## Crystals that contain boron: longitudinal speed of sound and shear modulus

The following table gives the longitudinal speed of sound and shear modulus of 10 crystals that contain boron, as calculated with PET-OMat-S in UPET.

```
crystal,structure,longitudinal speed of sound (km/s),shear modulus (GPa)
In4B4Sb5As3,Pmm2,3.807,18.3
HfB,rock salt,4.828,89.6
AlB4P4N,R3m,10.657,135.5
SrB6,Pm-3m,9.388,114.8
Ni2BC,Cc,5.246,45.4
Ga4B3Sb7,R3m,4.296,33.7
WB,I4_1/amd,6.063,172.6
Mn4BC,P4/mcc,7.044,101.2
BPO4,I-4,7.527,68.0
AlBPN,P3m1,9.940,102.6
```

In most cases, a higher shear modulus was accompanied by a higher longitudinal speed of sound. An exception to this tendency was WB: its shear modulus was higher than that of AlBPN (172.6 GPa against 102.6 GPa), yet its longitudinal speed of sound was lower (6.063 km/s against 9.940 km/s). For Mn4BC and AlBPN, the shear modulus nearly coincided (101.2 GPa against 102.6 GPa), but the longitudinal speed of sound did not (7.044 km/s against 9.940 km/s).